**Mean nearest-neighbour distance and density across crystals of space group Pmmm**

Values for mean nearest-neighbour distance and density of 14 crystals of space group Pmmm come from PET-OMAD-S calculations run in UPET. The mean atomic mass is not a computed result, it follows from the formula.

| crystal | mean atomic mass (u) | mean nearest-neighbour distance (Å) | density (g/cm³) |
|---|---|---|---|
| Sc3AlN4 | 27.23 | 2.161 | 4.3 |
| CoNi3Si8 | 38.31 | 2.304 | 5.0 |
| ZrTi2NbSi4 | 49.03 | 2.594 | 5.3 |
| LiLaSnP2 | 65.30 | 2.676 | 5.3 |
| HfSn3F10 | 51.76 | 2.300 | 6.4 |
| Y3InN4 | 54.70 | 2.391 | 6.5 |
| GaIn3Te4 | 115.57 | 3.014 | 6.9 |
| ScHfB4 | 44.45 | 2.034 | 7.6 |
| ZrTaSi2 | 82.09 | 2.647 | 8.3 |
| NbWMo2Ge8 | 87.47 | 2.681 | 9.6 |
| TiTaGe2 | 93.52 | 2.761 | 9.8 |
| ZrTaGe2 | 104.36 | 2.674 | 9.9 |
| ZrTaC2 | 74.05 | 2.250 | 10.0 |
| HfTaB4 | 67.11 | 2.003 | 11.9 |

HfTaB4 tops the table in density with 11.9 g/cm³, while Sc3AlN4 sits at the bottom with 4.3 g/cm³. A higher mean atomic mass usually goes with a higher density.

Compare GaIn3Te4 and HfTaB4: the mean atomic mass of GaIn3Te4 is higher (115.57 u against 67.11 u), while its density is lower (6.9 g/cm³ against 11.9 g/cm³). The reason GaIn3Te4 comes out less dense than HfTaB4, despite heavier atoms, is its volume per atom of 27.956 Å³ against 9.330 Å³. Since density is mass per atom divided by volume per atom, the extra room outweighs the extra mass. Down the group, the density is not monotonic (ZrTaC2 10.0 g/cm³, ZrTaSi2 8.3 g/cm³, ZrTaGe2 9.9 g/cm³).